For 16 crystals of space group P6/mmm, the density, mean nearest-neighbour distance and formation energy were calculated with PBEsol in GPAW 26.7.0. The results are listed in the table below.

<table>
<tr><th>crystal</th><th>density (g/cm³)</th><th>mean nearest-neighbour distance (Å)</th><th>formation energy (eV/atom)</th></tr>
<tr><td>ScPt5</td><td>16.4</td><td>2.6902</td><td>-0.4574</td></tr>
<tr><td>YAl3Ni2</td><td>5.1</td><td>2.5591</td><td>-0.6710</td></tr>
<tr><td>NbB2</td><td>7.0</td><td>1.9991</td><td>-0.7994</td></tr>
<tr><td>KAl9Co2</td><td>3.2</td><td>2.5093</td><td>-0.3041</td></tr>
<tr><td>BaAl9Fe2</td><td>3.8</td><td>2.5221</td><td>-0.3262</td></tr>
<tr><td>CaMg2</td><td>1.7</td><td>3.1958</td><td>-0.0464</td></tr>
<tr><td>LaCu5</td><td>8.3</td><td>2.5812</td><td>-0.1372</td></tr>
<tr><td>LaZn3Si2</td><td>6.1</td><td>2.6598</td><td>-0.2179</td></tr>
<tr><td>ZrPt6Si6</td><td>11.9</td><td>2.4989</td><td>-0.4803</td></tr>
<tr><td>KYAg10</td><td>8.3</td><td>2.8424</td><td>-0.0260</td></tr>
<tr><td>YIn3Si2</td><td>5.9</td><td>2.9581</td><td>0.1356</td></tr>
<tr><td>TiB2</td><td>4.6</td><td>1.9493</td><td>-1.1172</td></tr>
<tr><td>Mg2MoB6</td><td>4.2</td><td>1.9711</td><td>-0.2545</td></tr>
<tr><td>CaPt5</td><td>15.7</td><td>2.7312</td><td>-0.4853</td></tr>
<tr><td>LaLuRu6Si4</td><td>8.9</td><td>2.5371</td><td>-0.6158</td></tr>
<tr><td>SrTiGa4</td><td>5.7</td><td>2.6555</td><td>-0.3255</td></tr>
</table>

The table shows no clear relation between density and formation energy.